# Computed densities of states near the Fermi level of selected crystals that contain copper

This table collects calculated densities of states near the Fermi level for 9 crystals that contain copper. The calculations were carried out in GPAW with MS2. The geometries come from an earlier relaxation with PBEsol. The mean atomic mass is fixed by the formula, so it is not one of the calculated results.

```
crystal,DOS within 0.2 eV of the Fermi level (states/eV per atom),mean atomic mass (u)
In2Cu2Ag2Au3 (P3m1),0.269,129.3
In2Cu (Amm2),0.385,97.7
ZrCu (Cmcm),0.899,77.4
CuAu (Pmmn),0.271,130.3
Cu2Ag2Au3Sn2 (P3m1),0.254,130.1
CuO (wurtzite),1.050,39.8
Cu2AgAu (P4/mmm),0.259,108.0
NiCu2Ir (P4mm),1.024,94.5
CoNiCu2 (Pmmm),0.638,61.2
```

Looking at the density of states near the Fermi level, the two ends of the range are CuO at 1.050 states/eV per atom and Cu2Ag2Au3Sn2 at 0.254 states/eV per atom. On the whole, crystals with a higher mean atomic mass have a lower density of states near the Fermi level, although the pattern is not perfect. CuAu and Cu2AgAu are a case where the tendency fails, since CuAu has the higher mean atomic mass (130.3 u compared with 108.0 u) but a density of states near the Fermi level that is higher (0.271 states/eV per atom compared with 0.259 states/eV per atom). Another case that does not fit is NiCu2Ir against CoNiCu2. Although NiCu2Ir has the higher mean atomic mass, at 94.5 u rather than 61.2 u, its density of states near the Fermi level of 1.024 states/eV per atom is higher than the 0.638 states/eV per atom calculated for CoNiCu2. Taking the 4 crystals that contain gold on their own gives a mean density of states near the Fermi level of 0.263 states/eV per atom, while the rest of the table averages 0.799 states/eV per atom.